Here are 15 films that contain cadmium with their ionisation energy, minimum direct gap and electron affinity. Every value was computed with PBEsol, and the runs were done in SIESTA. Before these calculations, all structures had been relaxed with PBE.

```
crystal,crystal structure,film,ionisation energy (eV),minimum direct gap (eV),electron affinity (eV)
Mg2CdO3(10-10),P-3m1,5.4 Å,2.522,0.24,2.3
CdPb2As2(100),Cmc2_1,4.5 Å,3.793,1.02,3.0
Mg3CdO4(010),C2/m,7.7 Å,4.353,0.77,3.6
CdTe(10-10),P3_221,13.3 Å,4.381,1.13,3.3
SrCd2Sb2(11-20),P-3m1,4.8 Å,4.413,1.52,3.0
ZnCd4Te5(100),Imm2,6.9 Å,5.262,1.65,3.6
CdHgAsI(11-20),R3m,9.2 Å,5.285,1.29,4.0
AlInCdO4(11-20),R3m,5.0 Å,5.535,0.91,4.7
Zn4CdTeS4(010),R3m,6.0 Å,5.684,2.07,3.6
Zn4CdSe5(100),I-4m2,4.1 Å,5.842,2.41,3.4
Zn4CdSeS4(11-20),R3m,7.9 Å,5.991,2.20,3.8
ZnCdSeS(11-20),P3m1,6.1 Å,6.017,2.19,3.8
Zn2Cd3Se3S2(010),Cm,4.2 Å,6.025,2.42,3.6
CdS(11-20),wurtzite,6.3 Å,6.130,2.16,4.0
CdSnS3(11-20),R-3,9.9 Å,6.340,1.22,5.2
```

The largest minimum direct gap belongs to Zn2Cd3Se3S2(010) and the smallest minimum direct gap to Mg2CdO3(10-10), with 2.42 eV and 0.24 eV respectively. Sorting the table by ionisation energy shows that the minimum direct gap mostly increases along with it, in the sense that a higher ionisation energy tends to go with a larger minimum direct gap.

Not every crystal fits, though. CdSnS3(11-20) has an ionisation energy of 6.340 eV against 5.842 eV for Zn4CdSe5(100), but its minimum direct gap, at 1.22 eV, is smaller than the 2.41 eV of Zn4CdSe5(100). Of all the crystals, 3 contain oxygen. Their mean minimum direct gap is 0.64 eV, against 1.77 eV for the remaining ones.